Here are 12 crystals of two elements with their formation energy and mean nearest-neighbour distance. Every value comes from a PET-OMat-S calculation in UPET.

```
crystal,structure,formation energy (eV/atom),mean nearest-neighbour distance (Å)
Si3C,R3m,0.2628,2.031
Si3As4,P6_3/m,0.2091,2.416
LiCu2,P6/mmm,0.0083,2.445
NiCu,I4_1/amd,0.0298,2.507
NiPt,CsCl type,-0.0163,2.584
PtRh,R-3m,-0.0076,2.751
ZrPt3,P6_3/mmc,-1.0500,2.828
TiAl,P4/mmm,-0.4130,2.831
InAg3,C2/m,-0.0158,2.889
In4Ni,I4/mmm,0.0014,2.914
AgAu,P3m1,-0.0329,2.921
BaGe,Cmcm,-0.6065,3.078
```

The formation energy spans from ZrPt3, at −1.0500 eV/atom, to Si3C, at 0.2628 eV/atom. Crystals with a higher formation energy tend to have a smaller mean nearest-neighbour distance, though not in every case. The trend fails for In4Ni and NiPt. In4Ni leads in formation energy, 0.0014 eV/atom to −0.0163 eV/atom, and yet its mean nearest-neighbour distance of 2.914 Å is larger than the 2.584 Å of NiPt.